# Outward shift of the neighbours, maximum shift of a host atom and defect formation energy of point defects in crystals that contain zirconium

This entry covers 9 point defects in crystals that contain zirconium. Their outward shift of the neighbours, maximum shift of a host atom and defect formation energy were calculated with PET-OMat-S+D3(BJ), using UPET.

```
crystal      crystal structure                                             defect  mean outward shift of neighbours (Å)  max. shift of a host atom (Å)  defect formation energy (eV)
ZrTi2S6                  P-3m1                Zr-on-Ti antisite, cell of 36 atoms                                  0.10                          0.097                         -0.77
ZrSn2Se2S4                P3m1  S-on-Se antisite (next to 3 Sn), cell of 36 atoms                                 -0.02                          0.023                         -0.33
Zr2Hf2SnS10              P-3m1                Zr-on-Hf antisite, cell of 45 atoms                                  0.02                          0.019                          0.11
ZrHfSnSe6                 P3m1         Se vacancy (site 5 of 6), cell of 35 atoms                                  0.08                          0.078                          3.45
ZrHfSeS3                  P3m1          S vacancy (site 2 of 3), cell of 23 atoms                                  0.06                          0.063                          4.02
CeZrS2O2                   R3m                       Ce vacancy, cell of 23 atoms                                  0.13                          2.107                          6.85
ZrTiS4                   P-3m1                       Zr vacancy, cell of 23 atoms                                 -0.04                          0.049                          8.90
ZrHfSi2O8                  I-4         Si vacancy (site 1 of 2), cell of 23 atoms                                  0.17                          0.190                         13.89
ZrHf3O8                  P-4m2         Hf vacancy (site 2 of 2), cell of 47 atoms                                  0.16                          0.172                         16.64
```

Crystals with a larger maximum shift of a host atom mostly have a larger outward shift of the neighbours as well. The tendency has exceptions. The Zr vacancy in ZrTiS4 and the Zr-on-Hf antisite in Zr2Hf2SnS10 do not fit the tendency. The maximum shift of a host atom is 0.049 Å for the Zr vacancy in ZrTiS4 and 0.019 Å for the Zr-on-Hf antisite in Zr2Hf2SnS10. The outward shift of the neighbours is -0.04 Å for the Zr vacancy in ZrTiS4 and 0.02 Å for the Zr-on-Hf antisite in Zr2Hf2SnS10, so the outward shift of the neighbours of the Zr vacancy in ZrTiS4 is smaller. Of all entries, the Ce vacancy in CeZrS2O2 shows the largest maximum shift of a host atom (2.107 Å). The smallest maximum shift of a host atom belongs to the Zr-on-Hf antisite in Zr2Hf2SnS10 (0.019 Å). All defects here carry no charge. Atoms are exchanged with the pure elements in computing their energies.